# A look at mean nearest-neighbour distance, formation energy, effective electron mass and minimum direct gap in crystals of space group I-4m2

Here are 11 crystals of space group I-4m2 with their mean nearest-neighbour distance, formation energy, effective electron mass and minimum direct gap. Every value comes from a PBEsol calculation run in VASP.

```json
[
  {"crystal": "AlGa4SbAs4", "mean nearest-neighbour distance (Å)": 2.4817, "formation energy (eV/atom)": -0.2775, "electron mass (mₑ)": 0.029, "minimum direct gap (eV)": 0.34},
  {"crystal": "Cd3TeSe2", "mean nearest-neighbour distance (Å)": 2.6748, "formation energy (eV/atom)": -0.4880, "electron mass (mₑ)": 0.043, "minimum direct gap (eV)": 0.39},
  {"crystal": "Cd7Se2S5", "mean nearest-neighbour distance (Å)": 2.5454, "formation energy (eV/atom)": -0.5979, "electron mass (mₑ)": 0.089, "minimum direct gap (eV)": 0.78},
  {"crystal": "Al3Sb2As", "mean nearest-neighbour distance (Å)": 2.5808, "formation energy (eV/atom)": -0.1900, "electron mass (mₑ)": 0.128, "minimum direct gap (eV)": 0.87},
  {"crystal": "Al3Ga2As4P", "mean nearest-neighbour distance (Å)": 2.4326, "formation energy (eV/atom)": -0.4053, "electron mass (mₑ)": 0.137, "minimum direct gap (eV)": 1.12},
  {"crystal": "Ga5SbP4", "mean nearest-neighbour distance (Å)": 2.3936, "formation energy (eV/atom)": -0.3051, "electron mass (mₑ)": 0.139, "minimum direct gap (eV)": 0.68},
  {"crystal": "YSc2GaN4", "mean nearest-neighbour distance (Å)": 2.2256, "formation energy (eV/atom)": -1.4280, "electron mass (mₑ)": 0.247, "minimum direct gap (eV)": 0.52},
  {"crystal": "LaAlS3", "mean nearest-neighbour distance (Å)": 2.5079, "formation energy (eV/atom)": -1.4817, "electron mass (mₑ)": 0.425, "minimum direct gap (eV)": 0.48},
  {"crystal": "ZrTi2GeO8", "mean nearest-neighbour distance (Å)": 1.8316, "formation energy (eV/atom)": -2.6226, "electron mass (mₑ)": 1.039, "minimum direct gap (eV)": 1.81},
  {"crystal": "LaV2InO8", "mean nearest-neighbour distance (Å)": 1.8144, "formation energy (eV/atom)": -2.5371, "electron mass (mₑ)": 1.580, "minimum direct gap (eV)": 2.37},
  {"crystal": "NbAlSiGeO8", "mean nearest-neighbour distance (Å)": 1.7351, "formation energy (eV/atom)": -2.4716, "electron mass (mₑ)": 1.587, "minimum direct gap (eV)": 3.75}
]
```

Of all the crystals here, NbAlSiGeO8 has the largest minimum direct gap (3.75 eV) and AlGa4SbAs4 the smallest (0.34 eV). Crystals with a larger effective electron mass tend to have a larger minimum direct gap as well, though not in every case. The trend does not hold for LaAlS3 and Al3Sb2As. With 0.425 mₑ against 0.128 mₑ, LaAlS3 is the one whose effective electron mass is larger, but its minimum direct gap is smaller (0.48 eV against 0.87 eV). The same thing happens with YSc2GaN4 and Cd7Se2S5. With 0.247 mₑ, YSc2GaN4 has the larger effective electron mass of the two (Cd7Se2S5 has 0.089 mₑ), and still its minimum direct gap is smaller, at 0.52 eV against 0.78 eV for Cd7Se2S5.